## Point defects in crystals that contain zinc: calculated outward shift of the neighbours and maximum shift of a host atom

The following table summarises outward shift of the neighbours and maximum shift of a host atom for 9 point defects in crystals that contain zinc. The values were computed in LAMMPS 22 Jul 2025 at the Stillinger-Weber level.

```
crystal      crystal structure                                                                        defect  mean outward shift of neighbours (Å)  max. shift of a host atom (Å)
Zn4SeS3                   P3m1                                     S vacancy (site 3 of 3), cell of 31 atoms                                   0.0                           0.03
Zn3Cd3TeS5                P3m1                                     S vacancy (site 5 of 5), cell of 35 atoms                                   0.0                           0.03
Zn3Cd3Se2S4               P3m1                    S-on-Se antisite (next to 1 Cd and 3 Zn), cell of 36 atoms                                  −0.1                           0.07
ZnCdSeS                   P3m1  Se-on-S antisite, −1.5% biaxial strain in the (0001) plane, cell of 36 atoms                                   0.1                           0.08
ZnCd3Te2Se2               P3m1                   Te-on-Se antisite (next to 3 Cd and 1 Zn), cell of 32 atoms                                   0.1                           0.12
Zn2CdSeS2                 Imm2                             Cd-on-Zn antisite (next to 4 S), cell of 30 atoms                                   0.1                           0.13
Zn2HgTe2Se                P3m1                                           Te-on-Hg antisite, cell of 24 atoms                                   0.2                           0.23
Zn6SeS5                     Cm                                    Zn vacancy (site 4 of 6), cell of 23 atoms                                  −0.1                           0.28
Zn3Cd2SeS4                 R3m                                    Zn vacancy (next to 4 S), cell of 39 atoms                                  −0.2                           0.62
```

The outward shift of the neighbours and the maximum shift of a host atom do not appear to be related in any clear way here.